The table lists the longitudinal speed of sound, shear modulus and band gap of 14 crystals that contain sulfur, calculated with PBEsol in the unnamed plane-wave code. Unlike the other columns, the mean atomic mass comes directly from the formula.

| crystal | structure | longitudinal speed of sound (km/s) | shear modulus (GPa) | band gap (eV) | mean atomic mass (u) |
|---|---|---|---|---|---|
| Ti2NiS4 | C2/m | 6.6 | 65 | 0.000 | 40.38 |
| ZnAg2GeSe2S2 | Fmm2 | 4.1 | 19 | 0.000 | 71.98 |
| CdPb3S4 | Pm-3m | 3.8 | 32 | 0.000 | 107.78 |
| Pb8Te4Se3S | I4/mmm | 3.2 | 28 | 0.000 | 152.31 |
| ZnCu2SnSe2S2 | Fmm2 | 4.6 | 28 | 0.000 | 66.66 |
| V2NiS4 | C2/m | 6.6 | 70 | 0.000 | 41.26 |
| Ga2CuPSeS | C222_1 | 5.3 | 39 | 0.325 | 57.50 |
| Ga2GeS | I-42d | 4.8 | 35 | 0.683 | 61.03 |
| Mg2Cd4SeS5 | P3m1 | 4.4 | 17 | 0.935 | 61.46 |
| Zn3CdSe2S2 | P3m1 | 4.5 | 26 | 1.242 | 66.33 |
| Zn5CdSe2S4 | P3m1 | 4.8 | 28 | 1.338 | 60.46 |
| AlGaAg2S4 | I-4 | 4.8 | 21 | 1.372 | 55.09 |
| Na2BeSnS4 | I-4 | 4.3 | 12 | 2.293 | 37.74 |
| NaLiAl2S4 | C222_1 | 5.0 | 12 | 3.420 | 26.52 |

Where the mean atomic mass is higher, the longitudinal speed of sound is mostly lower. Ga2GeS and Na2BeSnS4 go against this: Ga2GeS has the higher mean atomic mass (61.03 u against 37.74 u), yet its longitudinal speed of sound is higher (4.8 km/s against 4.3 km/s).

Bear in mind that PBEsol usually gives band gaps below the measured values.